The table lists the change in volume per atom, distance to the site's neighbours and density of states near the Fermi level of 10 antimony-doped crystals, calculated with rev-vdW-DF2 in VASP.

| crystal | crystal structure | defect | change in volume (%) | mean distance to neighbours (Å) | DOS within 0.4 eV of the Fermi level (states/eV per atom) |
|---|---|---|---|---|---|
| HfTaTe4 | P2/m | Sb-doped, cell of 24 atoms | −0.8 | 2.850 | 0.49 |
| TaWSeS3 | P3m1 | Sb-doped, cell of 24 atoms | 1.0 | 2.806 | 0.55 |
| CrPtSe4 | P-3m1 | Sb-doped, cell of 24 atoms | 1.7 | 2.758 | 0.32 |
| TaMoSeS3 | P3m1 | Sb-doped, cell of 24 atoms | 1.9 | 2.939 | 0.34 |
| Pt4Se5S3 | P3m1 | Sb-doped, cell of 36 atoms | 2.3 | 2.731 | 0.23 |
| TiMoS4 | P-6m2 | Sb-doped, cell of 24 atoms | 2.6 | 2.576 | 0.27 |
| TaW3Se8 | P-6m2 | Sb-doped, cell of 36 atoms | 2.8 | 2.762 | 0.31 |
| NbMoSe4 | P-6m2 | Sb-doped, cell of 24 atoms | 3.1 | 2.760 | 0.30 |
| FeI2 | CdI2 type | Sb-doped, cell of 24 atoms | 4.0 | 2.987 | 0.91 |
| NbWTe4 | P-6m2 | Sb-doped, cell of 24 atoms | 4.7 | 3.016 | 0.32 |

The density of states near the Fermi level ranges from 0.23 states/eV per atom for Sb-doped Pt4Se5S3 to 0.91 states/eV per atom for Sb-doped FeI2. Crystals with a larger distance to the site's neighbours mostly have a higher density of states near the Fermi level as well. Sb-doped NbWTe4 goes against this tendency: its distance to the site's neighbours is larger than that of Sb-doped TaWSeS3 (3.016 Å against 2.806 Å), yet its density of states near the Fermi level is lower (0.32 states/eV per atom against 0.55 states/eV per atom).